### Volume per atom, Poisson's ratio and density of crystals that contain bismuth

Using SevenNet with SevenNet-0, we computed the volume per atom, Poisson's ratio and density of 8 crystals that contain bismuth, and the table reports the results.

| crystal | volume per atom (Å³) | Poisson's ratio | density (g/cm³) |
|---|---|---|---|
| MgBi2O6 (P-42_1m) | 13.8 | 0.3254 | 7.222 |
| Sr2TiBiO6 (P4/mmm) | 14.5 | 0.2640 | 6.058 |
| RbLi2BiI6 (Fm-3m) | 53.2 | 0.3781 | 3.340 |
| RbNa2BiI6 (Fm-3m) | 53.0 | 0.3499 | 3.452 |
| NaBiO2 (R-3m) | 15.6 | 0.2879 | 7.036 |
| Sr2NbBiO6 (Amm2) | 24.3 | 0.3757 | 3.909 |
| FeSnBi2O6 (R3) | 14.0 | 0.3437 | 8.180 |
| TaBi2SbO8 (Cm) | 14.2 | 0.2511 | 8.294 |

Among these crystals, RbLi2BiI6 has the highest Poisson's ratio, 0.3781, and TaBi2SbO8 the lowest, 0.2511. A higher Poisson's ratio is mostly accompanied by a lower density in this set, though not in every case. FeSnBi2O6 runs against this trend. Its Poisson's ratio is higher than that of Sr2TiBiO6 (0.3437 against 0.2640), yet its density is higher (8.180 g/cm³ against 6.058 g/cm³).